Results for crystals of space group I-42d: density of states near the Fermi level, band gap and formation energy

For 6 crystals of space group I-42d, the density of states near the Fermi level, band gap and formation energy were calculated with PBE using VASP 6.6.1, and the results are collected in the table below.

```
crystal  DOS within 0.2 eV of the Fermi level (states/eV per atom)  band gap (eV)  formation energy (eV/atom)
CuPbP2                                                        0.51          0.000                        0.14
CrS2                                                          0.43          0.000                       -0.35
CuSnP2                                                        0.52          0.000                       -0.02
CuGeP2                                                        0.51          0.000                       -0.05
CuSiP2                                                        0.56          0.000                       -0.14
CuSnAs2                                                       0.55          0.000                       -0.01
```

The formation energy ranges from -0.35 eV/atom for CrS2 to 0.14 eV/atom for CuPbP2. In this table there is no clear relation between the formation energy and the density of states near the Fermi level. The formation energy increases steadily along the series CuSiP2 -0.14 eV/atom, CuGeP2 -0.05 eV/atom, CuSnP2 -0.02 eV/atom, CuPbP2 0.14 eV/atom, in which a single element is replaced by the next one down its group.